Minimum direct gaps of crystals that contain silicon

Here are 11 crystals that contain silicon together with their minimum direct gaps. These values are calculated, not measured: the method is PBEsol, and the program is FLEUR. The structures used here were relaxed beforehand with PBE. The mean atomic mass needs no calculation of the electronic structure. The formula is enough to give it.

| crystal | mean atomic mass (u) | minimum direct gap (eV) |
|---|---|---|
| SiO2 (P4_2/mnm) | 20.0 | 4.99 |
| SiGeO4 (P2_1/c) | 27.5 | 2.75 |
| SnSiO4 (F-43m) | 35.1 | 2.75 |
| Si3SnC4 (P3m1) | 31.4 | 2.49 |
| HfSiSn2O8 (C2/m) | 47.7 | 2.04 |
| SiO2 (fluorite) | 20.0 | 1.88 |
| Si9Sn (I-4) | 37.1 | 1.10 |
| Si5GeC4 (I-4) | 26.1 | 0.97 |
| SiPbC2 (R3m) | 64.8 | 0.67 |
| SiGe2 (C2/m) | 57.8 | 0.65 |
| OsSi (P2_13) | 109.2 | 0.54 |

Here the two properties run against each other: where the mean atomic mass is higher, the minimum direct gap is usually smaller. An exception appears with SnSiO4 and SiO2 (fluorite). Although SnSiO4 has the higher mean atomic mass (35.1 u against 20.0 u), its minimum direct gap of 2.75 eV is larger than the 1.88 eV of SiO2 (fluorite). HfSiSn2O8 and Si5GeC4 also go against the tendency. The mean atomic mass of HfSiSn2O8 is higher (47.7 u versus 26.1 u), and still the minimum direct gap of HfSiSn2O8, at 2.04 eV, is larger than that of Si5GeC4, at 0.97 eV. The mean minimum direct gap is 2.88 eV for the 5 crystals that contain oxygen and 1.07 eV for those that do not.